## Debye temperature and band gap of crystals that contain chlorine

For 9 crystals that contain chlorine, the Debye temperature and band gap shown below come from calculations with PBE, run in GPAW 26.7.0. Unlike the other columns, the mean atomic mass needs no calculation, since the formula alone fixes it.

| crystal | structure | elastic Debye temperature (K) | band gap (eV) | mean atomic mass (u) |
|---|---|---|---|---|
| Li4BrCl3 | Pm-3m | 353.5 | 5.9 | 26.75 |
| Na3BrCl2 | P-6m2 | 214.7 | 3.9 | 36.63 |
| KCl | CsCl type | 225.6 | 4.9 | 37.27 |
| KCl | rock salt | 229.7 | 5.1 | 37.27 |
| Li4Br3Cl | Pm-3m | 283.0 | 5.2 | 37.87 |
| Na3Ag2Cl5 | C2/m | 205.1 | 2.5 | 46.20 |
| Na4I3Cl | Pm-3m | 173.2 | 3.8 | 63.51 |
| Cs2ReCl6 | Fm-3m | 118.8 | 1.2 | 73.86 |
| Cs2PbCl6 | Fm-3m | 109.6 | 1.5 | 76.19 |

Li4BrCl3 tops the list for Debye temperature with 353.5 K, while Cs2PbCl6 comes last with 109.6 K. As a rule, band gap and Debye temperature rise together in this table. Na4I3Cl and Na3Ag2Cl5 go against this tendency. Na4I3Cl has the larger band gap (3.8 eV against 2.5 eV), yet its Debye temperature is lower than that of Na3Ag2Cl5: 173.2 K compared with 205.1 K. Split the table in two. The 3 crystals that contain bromine average 283.7 K in Debye temperature, the remainder 177.0 K.